### Point defects in crystals that contain cobalt: maximum atomic spin moment and density of states near the Fermi level

This page collects calculated maximum atomic spin moment and density of states near the Fermi level for 21 point defects in crystals that contain cobalt. The calculations used PBE as implemented in FLEUR MaX-R8.1. The crystal structures were relaxed beforehand with PBEsol.

| crystal | crystal structure | defect | max. spin moment of an atom (μB) | DOS within 0.4 eV of the Fermi level (states/eV per atom) |
|---|---|---|---|---|
| CoNiPd | P-3m1 | 25% Zn | 1.9 | 1.2 |
| Co5Ir3 | Fmm2 | 16.7% Au, −3.6% biaxial strain in the (100) plane | 1.7 | 1.2 |
| Co4PdPt3 | Cmmm | 16.7% Ni | 1.9 | 1.2 |
| FeCo3 | Cu3Au type | Fe-on-Co antisite, cell of 32 atoms | 2.6 | 1.1 |
| FeCo7 | P4/mmm | 7.14% Au | 2.5 | 1.1 |
| Mn2Co21B6 | Fm-3m | Pt-doped, cell of 29 atoms | 2.5 | 1.1 |
| NbCo3 | Cu3Au type | Nb vacancy, cell of 31 atoms | 1.1 | 1.0 |
| CoCuPt | P3m1 | 25% Ag | 1.8 | 0.9 |
| Co7Ag3Rh2 | P3m1 | 14.3% Al | 1.9 | 0.9 |
| FeCoNiPd | Pmmm | 25% Ag | 2.9 | 0.9 |
| AlCo | R-3m | Ru-doped, cell of 32 atoms | 0.7 | 0.9 |
| FeCo2Ni | P4/mmm | 25% Au | 2.7 | 0.9 |
| Fe3CoNi8 | Pmmm | 12.5% Al | 2.8 | 0.9 |
| Co2CuAg | P-6m2 | 25% Au | 1.8 | 0.9 |
| Co2Cu | P-3m1 | 12.5% Fe | 2.3 | 0.9 |
| Co9Cu5 | P3m1 | 11.1% Fe | 2.3 | 0.8 |
| Fe2Co3Ni3 | P-4m2 | 16.7% Pd | 2.8 | 0.8 |
| Fe2Co3Ag3 | P4mm | 25% Ni | 2.9 | 0.8 |
| NbAl2Co | P4/mmm | 25% Hf | 0.5 | 0.8 |
| FeCo | CsCl type | Fe-on-Co antisite, cell of 32 atoms | 2.8 | 0.7 |
| Al2CoNi | P4/mmm | 25% Pt | 0.6 | 0.5 |

Crystals that contain aluminium (3 of them) average 0.6 μB in maximum atomic spin moment, compared with 2.3 μB for the remaining entries. We see no clear link between the density of states near the Fermi level and the maximum atomic spin moment among these crystals.